The table lists the volume per atom and density of 14 crystals that contain aluminium, calculated with PET-OMAD-S+D3(BJ) in UPET 0.3.1. Unlike the other columns, the mean atomic mass is obtained directly from the formula and not from the calculations.

| crystal | mean atomic mass (u) | volume per atom (Å³) | density (g/cm³) |
|---|---|---|---|
| Al3As2P (P3m1) | 43.63 | 21.450 | 3.4 |
| Al3In2P5 (Imm2) | 46.55 | 21.691 | 3.6 |
| Al2O3 (C2/m) | 20.39 | 9.280 | 3.6 |
| Al7Sb2As5 (R3m) | 57.64 | 23.827 | 4.0 |
| Al2GaAs3 (Imm2) | 58.08 | 22.185 | 4.3 |
| Al2InAs3 (P3m1) | 65.59 | 23.858 | 4.6 |
| ScAlGa2N4 (Pm) | 33.43 | 11.571 | 4.8 |
| Sc2Al3GaN6 (Amm2) | 27.05 | 9.334 | 4.8 |
| YSc2AlN4 (Cccm) | 32.73 | 11.137 | 4.9 |
| AlGaO3 (C2/m) | 28.94 | 9.740 | 4.9 |
| AlIn2As3 (I-4m2) | 80.23 | 25.531 | 5.2 |
| AlCuO2 (R-3m) | 30.63 | 9.710 | 5.2 |
| Y2Al2Ga3N7 (R3m) | 38.50 | 10.233 | 6.2 |
| AlInO3 (R3c) | 37.96 | 10.016 | 6.3 |

Where the volume per atom is larger, the mean atomic mass is mostly higher too. Although ScAlGa2N4 has a larger volume per atom than Y2Al2Ga3N7 (11.571 Å³ and 10.233 Å³), its mean atomic mass of 33.43 u is lower than the 38.50 u of Y2Al2Ga3N7. YSc2AlN4 and AlInO3 also run counter to the tendency. Although YSc2AlN4 has the larger volume per atom, at 11.137 Å³ compared with 10.016 Å³, its mean atomic mass of 32.73 u is lower than the 37.96 u of AlInO3.